### Results for crystals that contain germanium: band gaps

For 16 crystals that contain germanium, the table shows the band gaps. These were obtained from TPSS calculations in VASP. These calculations start from structures relaxed with PBEsol. The mean atomic mass is not a result of the calculations. It follows from the formula.

```
crystal     structure  mean atomic mass (u)  band gap (eV)
Si3Ge2C5          R3m                    29          1.338
Mg2ZrGeO6        Pmm2                    31          2.548
Si7Ge            P3m1                    34          0.419
GeO2           P3_121                    35          3.704
Si4Ge            R-3m                    37          0.571
Si5GeSn3C9       P31m                    38          0.719
GeSnO4         I4_1md                    43          1.255
Si7Ge5           P3m1                    47          0.374
Si2Ge5C          P3m1                    54          0.000
SnGeSiC          Pmm2                    58          0.000
ZrFe6SiGe5      P-6m2                    63          0.000
Si2Ge3Sn         Imm2                    65          0.268
NiGe             Pnma                    66          0.000
NbCrGe          P-62m                    73          0.000
GePb5C4          P3m1                   116          0.000
GeBi2Te4        I-4m2                   143          0.000
```

As a tendency, the mean atomic mass is lower in crystals whose band gap is larger. This does not hold for every pair. GeSnO4 and Si7Ge go against this tendency. The band gap of GeSnO4 is larger, 1.255 eV against 0.419 eV. Yet its mean atomic mass is higher, 43 u against 34 u. The tendency also fails for Si2Ge3Sn and Si2Ge5C. Of the two, Si2Ge3Sn has the larger band gap, 0.268 eV against 0.000 eV. Even so, its mean atomic mass of 65 u is higher than the value of 54 u for Si2Ge5C. If only the 3 crystals that contain oxygen are counted, the mean band gap is 2.502 eV. The other crystals give a mean of 0.284 eV.